Computed mean nearest-neighbour distance, formation energy and density for a set of crystals of space group Cm

Calculated values (PBE, CP2K) of the mean nearest-neighbour distance, formation energy and density for 19 crystals of space group Cm follow. The formula alone determines the mean atomic mass given in the table.

| crystal | mean nearest-neighbour distance (Å) | formation energy (eV/atom) | density (g/cm³) | mean atomic mass (u) |
|---|---|---|---|---|
| SiGe2PbTe5 | 2.733 | -0.005 | 5.701 | 113.17 |
| Nb3As3I2Br | 2.619 | -0.299 | 5.841 | 93.02 |
| AlGa2InSb2As2 | 2.574 | -0.237 | 4.904 | 84.33 |
| Zn2Cd3Te2Se2S | 2.574 | -0.574 | 5.258 | 91.32 |
| Nb4AsP3 | 2.554 | -0.944 | 6.804 | 67.43 |
| TaNbAs2P2 | 2.542 | -0.602 | 7.769 | 80.94 |
| TaAsP | 2.536 | -0.586 | 9.239 | 95.62 |
| Si10GePb | 2.396 | 0.124 | 3.521 | 46.72 |
| Ni2PdPtIr4Si8 | 2.391 | -0.590 | 10.332 | 88.28 |
| CoNi2RuSi8 | 2.339 | -0.339 | 5.082 | 41.84 |
| Hf5P3CN | 2.324 | -1.234 | 10.653 | 101.14 |
| Si7GeSn2C2 | 2.149 | 0.455 | 3.768 | 44.22 |
| Ta5VN3 | 2.107 | -0.988 | 14.231 | 110.86 |
| Si7Sn2C3 | 2.053 | 0.450 | 4.049 | 39.17 |
| Si6GeC5 | 1.936 | -0.012 | 3.519 | 25.10 |
| LuScAlGaO6 | 1.936 | -2.855 | 5.936 | 41.26 |
| ZrHfW2N4O4 | 1.934 | -1.774 | 7.489 | 63.12 |
| Sc2AlGaO6 | 1.913 | -2.845 | 4.114 | 28.26 |
| Si6GeC3 | 1.913 | 0.298 | 3.184 | 27.72 |

Of all entries, Si7GeSn2C2 has the highest formation energy, at 0.455 eV/atom, and LuScAlGaO6 the lowest, at -2.855 eV/atom. The tendency is clear but not strict: a higher density usually means a lower formation energy.

TaAsP and Sc2AlGaO6 do not fit. The density is higher for TaAsP (9.239 g/cm³ against 4.114 g/cm³), while the formation energy of TaAsP is higher (-0.586 eV/atom against -2.845 eV/atom). Ni2PdPtIr4Si8 and LuScAlGaO6 also break the trend. Ni2PdPtIr4Si8 has the higher density, 10.332 g/cm³ against 5.936 g/cm³, yet its formation energy is higher than that of LuScAlGaO6, -0.590 eV/atom against -2.855 eV/atom. Averaged over the 3 crystals that contain oxygen, the formation energy is -2.491 eV/atom. For the remaining crystals it is -0.318 eV/atom.